## Maximum zone-centre phonon frequency without LO shift, mean nearest-neighbour distance and band gap of crystals with the zinc-blende structure

Using the unnamed code with HSE06, we computed the maximum zone-centre phonon frequency without LO shift, mean nearest-neighbour distance and band gap of 8 crystals with the zinc-blende structure, and the table reports the results. The column for the mean atomic mass is derived from the formula rather than from the calculations.

```
crystal  max. phonon at Γ, no LO shift (cm⁻¹)  mean nearest-neighbour distance (Å)  band gap (eV)  mean atomic mass (u)
CoN                                     682.7                               1.8166            0.0                    36
NiN                                     560.4                               1.8473            0.0                    36
ZnN                                     379.5                               1.9723            0.0                    40
InP                                     300.3                               2.5554            1.4                    73
MnTe                                    177.8                               2.7795            1.7                    91
ZnTe                                    174.5                               2.6611            2.2                    96
CdTe                                    136.2                               2.8420            1.5                   120
HgTe                                    103.6                               2.8424            0.0                   164
```

The maximum zone-centre phonon frequency without LO shift and the mean nearest-neighbour distance broadly move in opposite directions: a higher maximum zone-centre phonon frequency without LO shift usually goes with a smaller mean nearest-neighbour distance. Compared with ZnTe, MnTe has a higher maximum zone-centre phonon frequency without LO shift (177.8 cm⁻¹ versus 174.5 cm⁻¹) but a mean nearest-neighbour distance that is larger (2.7795 Å versus 2.6611 Å), contrary to the general tendency. Of all entries, HgTe shows the largest mean nearest-neighbour distance and CoN the smallest, at 2.8424 Å and 1.8166 Å respectively.